## Computed maximum atomic spin moments for crystals of three elements

These are calculated values, not measured ones: maximum atomic spin moments for 11 crystals of three elements, computed with HSE03 using the unnamed plane-wave code. All geometries come from an earlier relaxation with PBEsol. The mean atomic mass is not a calculated result. It follows directly from the chemical formula.

| crystal | structure | max. spin moment of an atom (μB) | mean atomic mass (u) |
|---|---|---|---|
| ErTlSe2 | R-3m | 3.000 | 132 |
| Cs2CoSe2 | Ibam | 2.483 | 97 |
| CeNiAs | P6_3/mmc | 0.987 | 91 |
| DyTaO4 | P2/c | 4.935 | 68 |
| CrBiO3 | R32 | 2.483 | 62 |
| Hf3VO8 | C2/m | 0.827 | 60 |
| BaVS3 | P6_3/mmc | 1.276 | 57 |
| GaMo4S8 | F-43m | 0.173 | 55 |
| Zr3VO8 | Pm-3m | 1.013 | 38 |
| VPO4 | Cmmm | 1.390 | 24 |
| FeBO3 | R-3c | 4.124 | 23 |

The maximum atomic spin moment ranges from 0.173 μB for GaMo4S8 up to 4.935 μB for DyTaO4. I could not find a consistent link between the maximum atomic spin moment and the mean atomic mass in these data. The 4 crystals that contain vanadium have a mean maximum atomic spin moment of 1.127 μB, against 2.598 μB for the rest.